# Computed formation energy, density and volume per atom for a set of crystals that contain gallium

The table lists the calculated formation energy, density and volume per atom of 15 crystals that contain gallium. All values were obtained with PW91 in GPAW.

<table>
<tr><th>crystal</th><th>formation energy (eV/atom)</th><th>density (g/cm³)</th><th>volume per atom (Å³)</th></tr>
<tr><td>Lu2Ga8Pd (P4/mmm)</td><td>−0.4777</td><td>8.26</td><td>18.54</td></tr>
<tr><td>YGaO3 (R-3c)</td><td>−2.6865</td><td>6.00</td><td>11.43</td></tr>
<tr><td>Ga2InP3 (P3m1)</td><td>−0.3422</td><td>4.20</td><td>22.86</td></tr>
<tr><td>CaZn2Ga2 (P4/nmm)</td><td>−0.3473</td><td>5.28</td><td>19.53</td></tr>
<tr><td>ScGaN2 (P4/mmm)</td><td>−0.9142</td><td>5.51</td><td>10.75</td></tr>
<tr><td>Ga5InSbAs2P3 (Pm)</td><td>−0.3048</td><td>4.72</td><td>24.25</td></tr>
<tr><td>GaInSb2 (P3m1)</td><td>−0.1259</td><td>5.41</td><td>32.86</td></tr>
<tr><td>ScGaIn2O6 (R3)</td><td>−2.1217</td><td>6.11</td><td>11.97</td></tr>
<tr><td>AlGaSbAs (R3m)</td><td>−0.2987</td><td>4.57</td><td>26.63</td></tr>
<tr><td>GaInAs2 (P3m1)</td><td>−0.2678</td><td>5.21</td><td>26.64</td></tr>
<tr><td>Lu2Ga8Co (P4/mmm)</td><td>−0.4491</td><td>8.27</td><td>17.64</td></tr>
<tr><td>Ga3SbAs2 (I-4m2)</td><td>−0.2705</td><td>5.15</td><td>25.82</td></tr>
<tr><td>BaZn2Ga2 (P4/nmm)</td><td>−0.3421</td><td>5.98</td><td>22.64</td></tr>
<tr><td>GaAs (wurtzite)</td><td>−0.3406</td><td>5.02</td><td>23.90</td></tr>
<tr><td>Ga5InAs3P3 (Pm)</td><td>−0.3503</td><td>4.63</td><td>23.35</td></tr>
</table>

In most cases, a higher formation energy goes with a larger volume per atom. Compared with Ga5InAs3P3, BaZn2Ga2 has a higher formation energy (−0.3421 eV/atom against −0.3503 eV/atom) but a volume per atom that is smaller (22.64 Å³ against 23.35 Å³). This pair runs against the tendency. The formation energy is highest for GaInSb2, at −0.1259 eV/atom, and lowest for YGaO3, at −2.6865 eV/atom.

Not all of these crystals are necessarily possible to make. Calculations of this type cannot decide that, and some exist only on paper.